## Computed formation energy and volume per atom of crystals that contain tantalum

For 13 crystals that contain tantalum, the formation energy and volume per atom given below were computed with VASP at the r2SCAN level.

| crystal | formation energy (eV/atom) | volume per atom (Å³) |
|---|---|---|
| Ta3Nb5C8 (P3m1) | −0.2717 | 11.576 |
| TaMoC2 (P4/mmm) | −0.3052 | 10.787 |
| TaNb4N5 (C2/m) | −1.1703 | 10.835 |
| LaScTa2O8 (P2) | −3.4858 | 12.849 |
| TaNbV2Ni12 (Fmm2) | −0.2524 | 11.485 |
| Ta3CS2 (Amm2) | −0.4554 | 15.596 |
| TaAlSe4 (I4_1md) | −0.7202 | 23.269 |
| Ta4N5 (I4/m) | −1.2839 | 11.214 |
| Ta3W4Mo (Pm) | 0.0940 | 16.964 |
| BaSrTaSnO6 (P4mm) | −2.8122 | 14.030 |
| Hf2TaNbN4 (P-6m2) | −1.6030 | 11.043 |
| ScTaSnAs (Pmmn) | −0.4524 | 21.146 |
| Ta6PtRh (P4/mmm) | −0.1812 | 17.192 |

Among the crystals considered, TaAlSe4 has the largest volume per atom (23.269 Å³), while TaMoC2 has the smallest (10.787 Å³). The present results reveal no clear association between formation energy and volume per atom. The comparison of Ta3CS2 with ScTaSnAs is instructive: the formation energy is practically equal (−0.4554 eV/atom versus −0.4524 eV/atom), while the volume per atom differs clearly (15.596 Å³ versus 21.146 Å³). For the 4 entries that contain niobium, the mean volume per atom amounts to 11.235 Å³, as against 15.894 Å³ for the rest.